### Calculated band gap and density of crystals of space group Pm

For 10 crystals of space group Pm, the band gap and density were calculated with the unnamed plane-wave code at the PBEsol level and are given in the table. Measured band gaps are usually larger than those calculated with PBEsol.

| crystal | band gap (eV) | density (g/cm³) |
|---|---|---|
| Ca4ClF7 | 5.9 | 2.99 |
| Ga10SbAs2P7 | 0.5 | 4.61 |
| NiPt3Si4 | 0.0 | 11.10 |
| Cd3CoO4 | 0.0 | 6.49 |
| CuAg5Sn2 | 0.0 | 9.97 |
| Al2GaB5N8 | 3.9 | 3.92 |
| HfTi7Si8 | 0.0 | 5.18 |
| CoHg3O4 | 0.0 | 9.67 |
| Hf2GeN4 | 1.3 | 7.85 |
| In4Se3S | 0.4 | 6.05 |

For most crystals in the table, a larger band gap corresponds to a lower density. This does not hold for Hf2GeN4 and HfTi7Si8: Hf2GeN4 has the larger band gap of the two, 1.3 eV compared with 0.0 eV, while its density of 7.85 g/cm³ is higher than the 5.18 g/cm³ of HfTi7Si8.